Calculated Young's modulus, bulk modulus, transverse speed of sound and density of crystals that contain molybdenum

The table covers 8 crystals that contain molybdenum. Its columns give the Young's modulus, bulk modulus, transverse speed of sound and density, as calculated with MACE-MPA-0 in MACE 0.3.16.

| crystal | structure | Young's modulus (GPa) | bulk modulus (GPa) | transverse speed of sound (km/s) | density (g/cm³) |
|---|---|---|---|---|---|
| TiMo3N4 | P-3m1 | 470.7 | 395 | 4.70 | 8.2 |
| Nb3Mo3C4 | P4mm | 345.4 | 324 | 3.98 | 8.2 |
| NbMo | P4/nmm | 181.6 | 243 | 2.66 | 9.3 |
| Zr2HfMoC2N2 | Pm | 284.1 | 237 | 3.57 | 8.6 |
| Zr3MoN2 | Imm2 | 188.6 | 172 | 3.15 | 7.2 |
| Ag3Ru3Mo2 | Amm2 | 129.1 | 153 | 2.09 | 10.8 |
| TaMoAs4 | P2/m | 216.2 | 150 | 3.08 | 9.0 |
| Li3InMo2As2O14 | P-1 | 86.3 | 67 | 2.83 | 4.2 |

The transverse speed of sound and the Young's modulus tend to rise together. A higher transverse speed of sound usually goes with a higher Young's modulus. Compare Zr3MoN2 and TaMoAs4. The transverse speed of sound is 3.15 km/s for Zr3MoN2 and 3.08 km/s for TaMoAs4. The Young's modulus is 188.6 GPa for Zr3MoN2 and 216.2 GPa for TaMoAs4. So Zr3MoN2 has the higher transverse speed of sound but the lower Young's modulus. The lowest transverse speed of sound is found for Ag3Ru3Mo2, with 2.09 km/s. The highest is found for TiMo3N4, with 4.70 km/s.